We calculate the band gap and density of 12 crystals that contain gallium with LDA, using SIESTA, and collect the values in the table below. The mean atomic mass in the table follows from the formula and is not a calculated result.

| crystal | mean atomic mass (u) | band gap (eV) | density (g/cm³) |
|---|---|---|---|
| AlGa2N3 (Cc) | 34.74 | 2.82 | 5.325 |
| GaBPN (P3m1) | 31.38 | 0.59 | 4.506 |
| GaIn2P3 (P-3m1) | 65.38 | 0.00 | 5.735 |
| Al3Ga3P5N (Pmm2) | 38.25 | 1.10 | 3.455 |
| GaNi (CsCl type) | 64.21 | 0.00 | 9.225 |
| Ga4SbP3 (Amm2) | 61.70 | 0.15 | 4.699 |
| GaIn2BSb4 (Pm) | 99.65 | 0.00 | 5.920 |
| GaInCu2O4 (P-3m1) | 46.95 | 0.61 | 6.509 |
| GaTlAsP (R3m) | 95.00 | 0.00 | 6.389 |
| GaCuTe2 (I-42d) | 97.12 | 0.42 | 6.046 |
| Sc2ZnGa (Heusler) | 56.25 | 0.00 | 5.431 |
| ScGaInN3 (P3m1) | 45.25 | 1.47 | 6.906 |

The 4 crystals that contain nitrogen have a mean band gap of 1.49 eV, the others a mean of 0.15 eV. Where the mean atomic mass is higher, the band gap is mostly smaller. Counter to this tendency, the band gap of GaCuTe2 (0.42 eV) is larger than that of Sc2ZnGa (0.00 eV), even though the mean atomic mass of GaCuTe2 is higher (97.12 u vs 56.25 u). Calculations of this kind do not show whether all of these crystals can be made, and some of them exist only on paper.